Calculations with PBEsol in the unnamed code supply the mean nearest-neighbour distance, surface energy, band gap and net spin moment per atom of 7 films that contain chlorine, and these values make up the table below.

| crystal | crystal structure | film | mean nearest-neighbour distance (Å) | surface energy (J/m²) | band gap (eV) | net moment per atom (μB) |
|---|---|---|---|---|---|---|
| CsCuBrCl2(100) | Cmcm | 14.5 Å | 2.6448 | 0.15 | 0.000 | 0.20 |
| RbFeCl3(10-10) | P6_3/mmc | 12.2 Å | 2.6137 | 0.08 | 0.000 | 0.80 |
| CsCrCl3(010) | C2/m | 10.7 Å | 2.5783 | 0.16 | 0.000 | 0.80 |
| CsNiCl3(11-20) | P6_3/mmc | 14.2 Å | 2.5674 | 0.18 | 0.604 | 0.40 |
| Na2MnCl4(010) | Pbam | 11.8 Å | 2.5424 | 0.26 | 1.876 | 0.71 |
| SmClO(100) | P4/nmm | 3.9 Å | 2.4034 | 0.42 | 0.000 | 1.67 |
| Sr2FeClO3(100) | P4/nmm | 3.9 Å | 2.2073 | 0.69 | 0.599 | 0.71 |

Of the crystals in the table, CsCuBrCl2(100) has the largest mean nearest-neighbour distance, at 2.6448 Å, and Sr2FeClO3(100) the smallest, at 2.2073 Å. On the whole, crystals with a larger mean nearest-neighbour distance have a lower surface energy. Consider, as a counterexample, CsCuBrCl2(100) and RbFeCl3(10-10). The mean nearest-neighbour distance is 2.6448 Å for CsCuBrCl2(100) and 2.6137 Å for RbFeCl3(10-10), whereas the surface energy is 0.15 J/m² and 0.08 J/m², so the surface energy of CsCuBrCl2(100) is higher despite its larger mean nearest-neighbour distance.